## Computed lattice parameter a, elastic constant C11 and formation energy for crystals of space group P-6m2 that contain carbon

What the table holds is the lattice parameter a, elastic constant C11 and formation energy of 14 crystals of space group P-6m2 that contain carbon, and every value comes from a PET-OMAD-S calculation run in UPET.

| crystal | a (Å) | C11 (GPa) | formation energy (eV/atom) |
|---|---|---|---|
| TaNb4CN4 | 2.9480 | 508.3 | −1.156 |
| WMo2C3 | 2.8960 | 588.6 | −0.230 |
| Ba2Ag2CS | 4.2586 | 87.9 | −0.083 |
| NbRuCN | 3.5142 | 363.3 | −0.141 |
| TiNb4AlC2 | 3.0772 | 279.8 | −0.465 |
| Zr4AlCdC2 | 3.2915 | 206.6 | −0.665 |
| TaMo2CN2 | 2.8948 | 564.4 | −0.742 |
| Ge2PbC | 3.8638 | 124.2 | 0.664 |
| TaNb2CN2 | 2.9569 | 501.0 | −1.032 |
| Sc2Pb2P2C | 3.8800 | 81.3 | −0.137 |
| Cd3Si3B2C2 | 3.4837 | 202.7 | 0.733 |
| Cs2GeCS | 3.5346 | 80.0 | 0.267 |
| Ba2Ag2TeC | 4.5193 | 39.2 | 0.027 |
| TaNb5C6 | 3.0220 | 428.1 | −0.254 |

Most of the time, the crystal with the higher elastic constant C11 is the one with the smaller lattice parameter a. Take Ba2Ag2CS and Cs2GeCS, though. The elastic constant C11 of Ba2Ag2CS is higher, 87.9 GPa to 80.0 GPa, but its lattice parameter a, at 4.2586 Å, is larger than the 3.5346 Å of Cs2GeCS. Nothing in the table has an elastic constant C11 above that of WMo2C3, 588.6 GPa, or below that of Ba2Ag2TeC, 39.2 GPa.